We calculated the minimum direct gaps of 11 crystals that contain tin with LDA, using FLEUR, and collect the results in the table below. The geometries underlying these results were relaxed with r2SCAN in a preceding step. The mean atomic mass listed in the table is not a calculated quantity but follows directly from the chemical formula.

| crystal | structure | minimum direct gap (eV) | mean atomic mass (u) |
|---|---|---|---|
| Ag2SnBr6 | Fm-3m | 0.49 | 90.43 |
| SnF3 | Fm-3m | 3.46 | 43.93 |
| SnC | P6_3mc | 0.85 | 65.36 |
| HfSnO4 | P4/mmm | 0.73 | 60.20 |
| KSnI3 | cubic perovskite | 0.27 | 107.70 |
| TiSnPb2O6 | P4/mmm | 1.80 | 67.70 |
| GeSnO4 | Cmmm | 0.97 | 42.56 |
| SnPb2Te2Se | P-3m1 | 0.32 | 144.55 |
| Ba3HfSn2O9 | P-3m1 | 2.74 | 64.79 |
| HfSnO4 | I4_1/a | 3.07 | 60.20 |
| K2SnBr6 | Fm-3m | 0.99 | 75.15 |

For the majority of entries, a crystal whose mean atomic mass is higher than that of another has a smaller minimum direct gap. Comparing TiSnPb2O6 and HfSnO4 (P4/mmm) shows a deviation from this behaviour, since TiSnPb2O6 combines a higher mean atomic mass (67.70 u against 60.20 u) with a minimum direct gap that is larger (1.80 eV against 0.73 eV). Calculations of this kind do not show whether all of these crystals can be made, and some of them exist only on paper.